**The maximum gap near the Fermi level and maximum shift of a host atom of point defects in crystals that contain tungsten**

None of the numbers in this table were measured. They are the maximum gap near the Fermi level and maximum shift of a host atom of 10 point defects in crystals that contain tungsten, computed with rev-vdW-DF2 in CP2K.

```
crystal    crystal structure                                            defect  max. gap near the Fermi level (eV)  max. shift of a host atom (Å)
WMoTe4                  Pmma                 Mo interstitial, cell of 25 atoms                                0.22                            0.5
WMoSe4                 P-6m2       Se vacancy (next to 3 Mo), cell of 23 atoms                                0.23                            0.1
WMoSe3S                 P3m1                      Mo vacancy, cell of 23 atoms                                0.31                            0.1
W3Se2S4                 P3m1         S vacancy (site 1 of 4), cell of 35 atoms                                0.37                            0.1
WS2                 P6_3/mmc                       S vacancy, cell of 23 atoms                                0.44                            0.1
W3MoS8                  Pmm2         S vacancy (site 1 of 4), cell of 23 atoms                                0.45                            0.1
W2Mo2SeS7                 Pm  S-on-Mo antisite (next to 6 S), cell of 24 atoms                                0.45                            0.1
WMoS4                  P-6m2         S vacancy (next to 3 W), cell of 23 atoms                                0.48                            0.1
WMoTe2Se2              P-6m2                W-on-Mo antisite, cell of 24 atoms                                0.65                            0.0
W3MoSe6S2                 Cm  Se-on-S antisite (site 2 of 2), cell of 24 atoms                                0.89                            0.0
```

The maximum gap near the Fermi level ranges from 0.22 eV for the Mo interstitial in WMoTe4 up to 0.89 eV for the Se-on-S antisite in W3MoSe6S2. As a rule of thumb, the maximum gap near the Fermi level runs against the maximum shift of a host atom here. A crystal whose maximum shift of a host atom is larger mostly has a maximum gap near the Fermi level that is smaller.